What follows is a table of 21 films that contain oxygen with their band gap and electron affinity, each value calculated with PBE in the unnamed plane-wave code.

```
crystal        crystal structure    film  band gap (eV)  electron affinity (eV)
HfSiO4(110)             I4_1/amd   4.7 Å           3.94                   3.879
MgGeO3(0001)                 R-3  13.9 Å           3.63                   2.146
TiO2(001)               I4_1/amd   9.7 Å           1.48                   4.755
SnSiO4(100)                  I-4  10.5 Å           2.50                   5.468
LiLaTiO4(100)             P4/nmm   7.5 Å           2.98                   2.198
LaAgO2(11-20)           P6_3/mmc   3.8 Å           2.73                   1.989
MgWO4(010)                  P2/c  11.5 Å           3.52                   3.472
HfO2(001)                 rutile   9.7 Å           3.92                   2.112
SiO2(010)                 Pna2_1   7.1 Å           3.59                   4.447
TaVO5(010)                P2_1/m   3.7 Å           1.96                   4.996
Mg2ZnO3(001)                Immm  18.2 Å           1.49                   2.900
GeO2(110)                 rutile  12.7 Å           1.32                   6.555
SnO2(100)               P4_2/nmc  14.4 Å           0.36                   6.274
InHO2(100)                Pmn2_1  10.0 Å           1.53                   4.959
Na3BiO4(100)               I-42m  10.5 Å           0.83                   5.027
TiNbO4(100)              P-42_1m   9.5 Å           0.15                   4.638
Mg2SnO4(100)                Pbam  13.0 Å           1.70                   4.785
AlInO3(11-20)                R3c  10.4 Å           1.76                   4.838
LiNbO3(11-20)                R3c  10.4 Å           3.17                   3.498
SrMoO4(001)               I4_1/a   6.1 Å           3.81                   3.272
ZnSiO3(100)                 C2/m   5.0 Å           2.05                   4.463
```

The band gap and the electron affinity broadly run against each other here, so that a larger band gap usually comes with a smaller electron affinity. HfSiO4(110) and LaAgO2(11-20) go against the trend. With a band gap of 3.94 eV, HfSiO4(110) lies above LaAgO2(11-20) at 2.73 eV, while its electron affinity is larger, at 3.879 eV against 1.989 eV. TiO2(001) and Mg2ZnO3(001) have nearly the same band gap, 1.48 eV and 1.49 eV, yet their electron affinities differ clearly, at 4.755 eV and 2.900 eV. Of all the crystals in the table, GeO2(110) has the largest electron affinity, at 6.555 eV, while LaAgO2(11-20) has the smallest, at 1.989 eV.